The following table covers 17 crystals that contain silicon and gives their minimum optical phonon frequency, shear modulus and bulk modulus as calculated with SevenNet-0 in SevenNet 0.13.0.

```
crystal              min. optical phonon at Γ (cm⁻¹)  shear modulus (GPa)  bulk modulus (GPa)
Ir4Si3Ge (R3)                                  61.56                   20                 224
TiSiO4 (P2_1)                                  34.76                   22                  14
Pd2Si (Pnma)                                   47.69                   26                 168
Si7Sn3 (Imm2)                                  64.09                   28                  65
Ni3PtSiGe3 (Pm)                                62.86                   31                 139
Ni8Si3Ge5 (Pm)                                 56.24                   32                 141
Si3SnC2 (P3m1)                                 77.39                   33                  71
Ni4Si3Ge (Pm)                                 103.21                   35                 157
La2Co3AuSi4 (P-4m2)                            58.54                   39                 119
HfRhSi (P-62m)                                 68.30                   43                 181
CoNi2IrSi4 (Pm)                               105.23                   50                 175
ZnSiO3 (C2/m)                                 101.29                   51                 156
ZrHfRe2Si2 (P-62m)                             58.02                   51                 199
Ti3V3Si2Ge (P-6)                              130.00                   52                 161
WMoSi3Ge (Amm2)                                72.74                   55                 196
WMoSi4 (Imma)                                  79.29                   60                 213
Zn2SiSnO6 (R3)                                104.09                   91                 200
```

At 130.00 cm⁻¹, the minimum optical phonon frequency of Ti3V3Si2Ge is the highest in the set. TiSiO4 has the lowest, 34.76 cm⁻¹. A higher shear modulus usually goes with a higher minimum optical phonon frequency in this set. Compare ZrHfRe2Si2 and Si3SnC2. The shear modulus of ZrHfRe2Si2 is higher, 51 GPa against 33 GPa, yet its minimum optical phonon frequency of 58.02 cm⁻¹ is lower than the 77.39 cm⁻¹ of Si3SnC2. The tendency also fails for WMoSi3Ge relative to Ni4Si3Ge. The shear modulus of WMoSi3Ge is higher, at 55 GPa against 35 GPa, but its minimum optical phonon frequency is lower, at 72.74 cm⁻¹ against 103.21 cm⁻¹. CoNi2IrSi4 and ZrHfRe2Si2 share almost the same shear modulus (50 GPa, 51 GPa) and still differ clearly in minimum optical phonon frequency (105.23 cm⁻¹, 58.02 cm⁻¹).